### Band gap, volume per atom and density across a set of crystals that contain calcium

For this report, 9 crystals that contain calcium were studied. Their band gap, volume per atom and density, as calculated with PBEsol in Quantum ESPRESSO 7.5, are shown in the table. The mean atomic mass does not come from the calculations, since it is fixed by the chemical formula. Measured band gaps are usually larger than the ones calculated with PBEsol.

| crystal | band gap (eV) | volume per atom (Å³) | mean atomic mass (u) | density (g/cm³) |
|---|---|---|---|---|
| BaSrCa8 (P4/m) | 0.000 | 42.9 | 54.6 | 2.11 |
| BaCa4 (I4/m) | 0.000 | 43.6 | 59.5 | 2.27 |
| Ca2TeS (R-3m) | 1.130 | 26.5 | 60.0 | 3.76 |
| Ca3BiAs (Pm-3m) | 0.000 | 32.4 | 80.8 | 4.15 |
| CaGe2 (CdI2 type) | 0.000 | 22.4 | 61.8 | 4.57 |
| Ca2Bi (I4/mmm) | 0.000 | 32.1 | 96.4 | 4.99 |
| CaZrAu2S4 (Pc) | 1.145 | 22.0 | 81.7 | 6.16 |
| CaIrS2O (Cmcm) | 0.000 | 15.8 | 62.5 | 6.58 |
| CaTa2Bi2O9 (I4/mmm) | 2.176 | 13.1 | 68.9 | 8.72 |

Among these crystals, the density is highest for CaTa2Bi2O9 (8.72 g/cm³) and lowest for BaSrCa8 (2.11 g/cm³). When the crystals are compared, those with a larger volume per atom usually show a lower density, though there may be exceptions. BaCa4 departs from this tendency: its volume per atom is larger than that of BaSrCa8 (43.6 Å³ against 42.9 Å³), yet its density is higher (2.27 g/cm³ against 2.11 g/cm³). Although BaCa4 has the larger volume per atom, it is the denser of the two because its atoms are heavier on average, 59.5 u compared with 54.6 u for BaSrCa8. Density is the mean atomic mass divided by the volume per atom, so this difference in mass explains the result.